## Computed net spin moment per atom and density of states near the Fermi level for films with (010) faces

Calculated values of net spin moment per atom and density of states near the Fermi level for 8 films with (010) faces are given below. All runs used PBEsol in GPAW 26.7.0. The calculations started from structures already relaxed with PBE.

```
crystal	crystal structure	film	net moment per atom (μB)	DOS within 0.2 eV of the Fermi level (states/eV per atom)
Ti2CuSi(010)	–	7 Å, Cu at the surface	0.0	1.12
MgCu2O3(010)	Pmmn	9.5 Å	0.1	0.47
TaVSe4(010)	Cmmm	8.9 Å	0.3	0.72
FeB(010)	Pnma	5.9 Å	0.6	0.97
Fe3Co5W2(010)	–	10 Å, W at the surface	1.3	1.24
Co2Rh(010)	Immm	7.2 Å	1.5	1.47
FeCo(010)	–	10 Å, Fe at the surface	2.2	0.92
Fe3Co(010)	Cmmm	6.0 Å	2.5	0.93
```

Comparing the density of states near the Fermi level with the net spin moment per atom gave no clear pattern for this set. Averaged over the 4 crystals that contain cobalt, the net spin moment per atom was 1.9 μB, against 0.2 μB for the rest. At the top of the range for net spin moment per atom stood Fe3Co(010) with 2.5 μB, and at the bottom stood Ti2CuSi(010) with 0.0 μB.